Values of band gaps were computed with HSE06 in VASP for 15 crystals of space group R3c. They are listed below. All structures used here had previously been relaxed with PBEsol. The column of mean atomic mass is derived from the formula of each crystal rather than calculated.

| crystal | band gap (eV) | mean atomic mass (u) |
|---|---|---|
| ScAlO3 | 6.698 | 23.99 |
| ZnSiO3 | 5.747 | 28.29 |
| ScCrO3 | 4.616 | 28.99 |
| ScGaO3 | 5.682 | 32.54 |
| ScInO3 | 4.424 | 41.55 |
| LaScO3 | 5.999 | 46.37 |
| GaInO3 | 3.400 | 46.51 |
| YInO3 | 4.236 | 50.34 |
| NaTaO3 | 4.228 | 50.39 |
| HfZnO3 | 5.403 | 58.37 |
| ScBiO3 | 4.204 | 60.39 |
| SiPbS3 | 2.105 | 66.29 |
| HfCdO3 | 4.095 | 67.78 |
| RuBiO3 | 0.000 | 71.61 |
| NaTaSe3 | 1.091 | 88.17 |

- A larger band gap usually goes together with a lower mean atomic mass in this table.
- The trend is broken by LaScO3 and ScCrO3. With 5.999 eV, LaScO3 has a larger band gap than ScCrO3 with 4.616 eV, but the mean atomic mass of LaScO3 (46.37 u) is higher than that of ScCrO3 (28.99 u).
- HfZnO3 and GaInO3 form another exception. Although HfZnO3 has a larger band gap than GaInO3 (5.403 eV and 3.400 eV), the mean atomic mass of HfZnO3 (58.37 u) is higher than that of GaInO3 (46.51 u).
- The band gap decreases steadily along ScAlO3 6.698 eV, ScGaO3 5.682 eV, ScInO3 4.424 eV, in which a single element is replaced by the heavier members of its group.
- The band gap ranges from 0.000 eV for RuBiO3 to 6.698 eV for ScAlO3.